### Density of states near the Fermi level and work function for a set of films with (111) faces

For 6 films with (111) faces, the density of states near the Fermi level and work function below were calculated with LDA in GPAW. The structures had been relaxed beforehand with a different method, PBEsol.

```
crystal      crystal structure                     film  DOS within 0.2 eV of the Fermi level (states/eV per atom)  work function (eV)
LaB6(111)                Pm-3m                   11.9 Å                                                        0.1                4.28
Cu(111)                    fcc                   16.5 Å                                                        0.3                5.16
CoSi2(111)                   –  12 Å, Si at the surface                                                        0.5                5.19
Co(111)                    fcc                   18.0 Å                                                        1.1                5.42
Rh3Ir2(111)                  –  11 Å, Ir at the surface                                                        1.3                5.92
Ni2Pd3(111)                  –  11 Å, Ni at the surface                                                        2.0                5.20
```

- Crystals with a higher density of states near the Fermi level mostly have a larger work function.
- An exception: Ni2Pd3(111) has a higher density of states near the Fermi level than Co(111) (2.0 states/eV per atom against 1.1 states/eV per atom), and still its work function of 5.20 eV is smaller than that of Co(111), 5.42 eV.
- The work function ranges from 4.28 eV for LaB6(111) to 5.92 eV for Rh3Ir2(111).